Calculated mean nearest-neighbour distance, formation energy and density of crystals of two elements

This table holds 7 crystals of two elements. For each one it gives the mean nearest-neighbour distance, formation energy and density, as calculated with PBE in CP2K 2026.2. The volumes here come from PBE, which usually makes them slightly too large. The densities are therefore slightly too low.

| crystal | mean nearest-neighbour distance (Å) | formation energy (eV/atom) | density (g/cm³) |
|---|---|---|---|
| AgMo3 (Cu3Au type) | 2.834 | 0.4369 | 10.20 |
| HgSe (P3_221) | 2.543 | -0.1789 | 7.87 |
| CoSi (CsCl type) | 2.413 | -0.3164 | 6.68 |
| LuTi5 (P6/mmm) | 2.782 | 0.2456 | 5.67 |
| GeO2 (P3_121) | 1.775 | -1.4846 | 4.08 |
| MoO3 (P4/nmm) | 1.810 | -1.8397 | 3.98 |
| LiS (P6_3/mmc) | 2.377 | -0.9439 | 1.97 |

In most cases, a crystal with a higher formation energy also has a larger mean nearest-neighbour distance. This is a tendency, not a law. MoO3 and GeO2 are a counterexample. With -1.4846 eV/atom against -1.8397 eV/atom, GeO2 has the higher formation energy. But its mean nearest-neighbour distance is smaller: 1.775 Å, against 1.810 Å for MoO3. The mean nearest-neighbour distance is largest for AgMo3 (2.834 Å) and smallest for GeO2 (1.775 Å).